This report covers 7 crystals of four elements. For each of them I calculated the formation energy and net spin moment per atom with PBEsol in GPAW 26.7.0, and the table gives the values.

\begin{tabular}{lrrr}
\hline
crystal & structure & formation energy (eV/atom) & net moment per atom (μB) \\
\hline
MnCoAs2P2 & P2 & -0.443 & 0.13 \\
MnCoNiPt & P4mm & 0.000 & 1.56 \\
ZrMn2SnO6 & R3 & -2.033 & 0.00 \\
Al8Co3Cu3Pt2 & Pmm2 & -0.536 & 0.07 \\
GaIn2FeTe6 & P-6m2 & -0.040 & 0.27 \\
TiAlSb2O6 & Pmm2 & -2.040 & 0.07 \\
HfRuPb2O6 & I4/m & -1.781 & 0.20 \\
\hline
\end{tabular}

MnCoNiPt comes out with the largest net spin moment per atom in the table, 1.56 μB, while the smallest net spin moment per atom, 0.00 μB, belongs to ZrMn2SnO6. Broadly, a crystal with a larger net spin moment per atom also has a higher formation energy in these results. The trend does not hold for TiAlSb2O6 and ZrMn2SnO6. Although the net spin moment per atom of TiAlSb2O6 is larger (0.07 μB compared with 0.00 μB), its formation energy of −2.040 eV/atom is lower than the −2.033 eV/atom of ZrMn2SnO6.

These results do not establish that all of the crystals can be made. Some of them exist so far only on paper.